The distance to the site's neighbours, density of states near the Fermi level and change in volume per atom tabulated here were calculated for 9 point defects in crystals that contain germanium. The calculations used r2SCAN+rVV10 and were run in the unnamed plane-wave code.

\begin{tabular}{lrrrrr}
\hline
crystal & crystal structure & defect & mean distance to neighbours (Å) & DOS within 0.4 eV of the Fermi level (states/eV per atom) & change in volume (\%) \\
\hline
MnGe2Te4 & R-3m & Sn-doped, cell of 28 atoms & 2.931 & 0.370 & 2.0 \\
Ge3Sb2Se6 & R3m & Si-doped, cell of 33 atoms & 2.779 & 0.126 & -1.6 \\
Ge2Sb2Te5 & P-3m1 & Li-doped, cell of 36 atoms & 2.768 & 0.155 & -0.5 \\
MnAlGe & P4/nmm & In-doped, cell of 24 atoms & 2.711 & 0.354 & 2.0 \\
NiPt3SiGe3 & Pm & 16.7\% Pd & 2.707 & 0.276 & -0.2 \\
Ni3IrSi3Ge & Pm & 8.33\% Sb & 2.612 & 0.278 & 2.5 \\
Fe3Ge & Fm-3m & Sn-doped, cell of 32 atoms & 2.579 & 0.779 & 2.1 \\
Ge & diamond & P-doped, cell of 54 atoms & 2.427 & 0.071 & 0.3 \\
GeSn6C5 & P3m1 & 5.56\% Ga & 2.072 & 0.067 & -1.6 \\
\hline
\end{tabular}

On balance, a larger change in volume per atom goes with a higher density of states near the Fermi level in this set. One departure from the trend involves Ni3IrSi3Ge with 8.33% Sb and Sn-doped MnGe2Te4. The change in volume per atom is 2.5 % for Ni3IrSi3Ge with 8.33% Sb and 2.0 % for Sn-doped MnGe2Te4, whereas the density of states near the Fermi level is 0.278 states/eV per atom and 0.370 states/eV per atom respectively, so the density of states near the Fermi level of Ni3IrSi3Ge with 8.33% Sb is lower despite its larger change in volume per atom.